### Computed density, mean nearest-neighbour distance and formation energy: crystals of space group I4/mcm

SevenNet calculations with SevenNet-0 give the density, mean nearest-neighbour distance and formation energy listed here for 15 crystals of space group I4/mcm.

```
crystal  density (g/cm³)  mean nearest-neighbour distance (Å)  formation energy (eV/atom)
Th2Zn               10.9                               3.0578                       -0.16
Na2Au                5.2                               2.9981                       -0.29
In2Cu                8.0                               2.8160                        0.00
Zr2Fe                7.0                               2.7141                       -0.15
Hf2Ni               12.9                               2.6862                       -0.36
CsPbF3               5.7                               2.6014                       -2.52
PdSi2                6.0                               2.4169                       -0.18
SrZrO3               5.2                               2.2199                       -3.26
SrHfO3               7.5                               2.1960                       -3.43
LuScO3               6.8                               2.1462                       -2.97
SrTiO3               5.0                               2.1157                       -3.18
LaGaO3               7.1                               2.0917                       -2.70
AlInO3               6.0                               1.9615                       -2.12
LuAlO3               8.3                               1.9562                       -3.30
ScAlO3               4.1                               1.9312                       -3.12
```

Of all crystals here, In2Cu has the highest formation energy and SrHfO3 the lowest. Crystals with a larger mean nearest-neighbour distance mostly have a higher formation energy as well.

The trend fails for SrZrO3 against AlInO3. Mean nearest-neighbour distance: 2.2199 Å and 1.9615 Å. Formation energy: -3.26 eV/atom and -2.12 eV/atom. So SrZrO3 has the larger mean nearest-neighbour distance, yet its formation energy is lower. Averaged over the 8 crystals that contain oxygen, the formation energy is -3.01 eV/atom. The remaining crystals average -0.52 eV/atom. Going down the group, the formation energy decreases at every step: SrTiO3 -3.18 eV/atom, SrZrO3 -3.26 eV/atom, SrHfO3 -3.43 eV/atom.